# A table of change in volume per atom, distance to the site's neighbours and maximum gap near the Fermi level for point defects in crystals that contain strontium

For 8 point defects in crystals that contain strontium we calculated the change in volume per atom, distance to the site's neighbours and maximum gap near the Fermi level with r2SCAN, using VASP, and the results are collected in the table below.

```
crystal     crystal structure                      defect  change in volume (%)  mean distance to neighbours (Å)  max. gap near the Fermi level (eV)
Ba2SrSn3O9              P-3m1  Cl-doped, cell of 30 atoms                 6.180                           2.5325                               0.927
SrSiO3       cubic perovskite  Sb-doped, cell of 40 atoms                 5.896                           2.0319                               2.266
SrCl2                fluorite                      25% Se                 4.643                           3.1516                               3.748
SrCa4S5                  R-3m  Br-doped, cell of 30 atoms                 0.537                           3.0311                               2.851
SrWO4                  I4_1/a   V-doped, cell of 24 atoms                -0.561                           1.7233                               3.730
SrCuSeF                P4/nmm   S-doped, cell of 32 atoms                -0.911                           2.3819                               1.798
SrGa2Te4                 Cccm                      25% La                -1.404                           3.4068                               0.596
SrTiO3       cubic perovskite  Ni-doped, cell of 35 atoms                -1.777                           1.8970                               1.287
```

- The distance to the site's neighbours is largest for SrGa2Te4 with 25% La (3.4068 Å) and smallest for V-doped SrWO4 (1.7233 Å).
- Within this table, the distance to the site's neighbours and the maximum gap near the Fermi level show no clear relation to each other.
- Averaged over the 4 crystals that contain oxygen, the distance to the site's neighbours is 2.0462 Å, whereas the remaining crystals average 2.9928 Å.